**Computed densities of states near the Fermi level of crystals that contain titanium**

Collected below are the densities of states near the Fermi level of 9 crystals that contain titanium, obtained from LDA calculations carried out with GPAW. Relaxation of the crystal structures had been carried out with PBEsol before the present calculations. Unlike the other columns, the mean atomic mass requires no calculation, since it is fixed by the formula.

```
crystal	structure	mean atomic mass (u)	DOS within 0.2 eV of the Fermi level (states/eV per atom)
ZrTi2NbSi4	Pmmm	49	0.57
Hf3TiN4	Pm-3m	80	0.37
Ti2CrN3	P-3m1	32	0.52
HfTiGe2	Pmma	93	0.49
Ti3AlN4	P3m1	28	0.62
TiCoSi	P-62m	45	0.72
Ti2TaNbSi4	Pmm2	60	0.55
TiPtSiP	P4/nmm	76	0.48
Hf2TiCN2	P3m1	74	0.30
```

Broadly speaking, density of states near the Fermi level and mean atomic mass move in opposite directions: the crystals whose density of states near the Fermi level is higher mostly show a lower mean atomic mass. The tendency is not without exceptions. Thus HfTiGe2 has a higher density of states near the Fermi level than Hf2TiCN2 (0.49 states/eV per atom against 0.30 states/eV per atom), yet its mean atomic mass is higher: 93 u compared with 74 u. In the case of ZrTi2NbSi4 and Ti2CrN3, the trend fails as well. With 0.57 states/eV per atom, the density of states near the Fermi level of ZrTi2NbSi4 is higher than that of Ti2CrN3 (0.52 states/eV per atom), whereas the mean atomic mass of ZrTi2NbSi4, at 49 u, is higher than the 32 u of Ti2CrN3.